Values of band gaps in crystals that contain tellurium

Calculations with HSEsol, run in VASP, provide the band gaps of the 10 crystals that contain tellurium below. The geometries rest on a prior relaxation with PBE+D3(BJ), a different method from the one used for the values. Unlike the other columns, the mean atomic mass follows directly from the formula, not from the calculations.

| crystal | band gap (eV) | mean atomic mass (u) |
|---|---|---|
| Al3GaTeSe3 (Cm) | 1.6 | 64 |
| Al4Te2SeS (P3m1) | 1.5 | 59 |
| W2TeSe3 (Pmm2) | 1.3 | 122 |
| CuTe2Cl (P2_1/c) | 1.2 | 89 |
| AlGaTeSe (Pm) | 1.2 | 76 |
| WMoTeSe3 (Pmn2_1) | 1.1 | 107 |
| MoTeS (P6_3mc) | 0.8 | 85 |
| BiSbTe3 (P2/m) | 0.4 | 143 |
| Bi3SbTe6 (R3m) | 0.4 | 151 |
| WTe2 (Pmn2_1) | 0.0 | 146 |

At 1.6 eV, the band gap of Al3GaTeSe3 is the largest in the table. The smallest band gap belongs to WTe2, with 0.0 eV. As a rule, the mean atomic mass is lower where the band gap is larger, with some exceptions. One exception involves W2TeSe3 and MoTeS. The band gap of W2TeSe3 (1.3 eV) exceeds that of MoTeS (0.8 eV), while its mean atomic mass (122 u) is higher than that of MoTeS (85 u).